# Tabulated density, Young's modulus and longitudinal speed of sound for crystals of three elements

For 6 crystals of three elements, the density, Young's modulus and longitudinal speed of sound were computed with Quantum ESPRESSO 7.5 using PBEsol. The values are collected in the table below.

| crystal | structure | density (g/cm³) | Young's modulus (GPa) | longitudinal speed of sound (km/s) |
|---|---|---|---|---|
| ScInN2 | P4/mmm | 6.56 | 300.88 | 7.4 |
| Hg3PbTe4 | P-43m | 7.28 | 11.87 | 2.4 |
| NbAlCu2 | Heusler | 7.45 | 117.20 | 5.5 |
| HfTi3N4 | Pm-3m | 7.91 | 471.10 | 8.3 |
| AlRu4Si3 | Im-3m | 8.63 | 320.70 | 7.1 |
| YHf2B6 | R-3m | 9.09 | 510.33 | 7.7 |

At the upper end of the density values stands YHf2B6 with 9.09 g/cm³. The lower end is held by ScInN2, with 6.56 g/cm³. Where the Young's modulus is higher, the density is usually higher too. The tendency is not without exceptions. Thus ScInN2 has a higher Young's modulus than Hg3PbTe4 (300.88 GPa against 11.87 GPa), yet its density is lower: 6.56 g/cm³ compared with 7.28 g/cm³.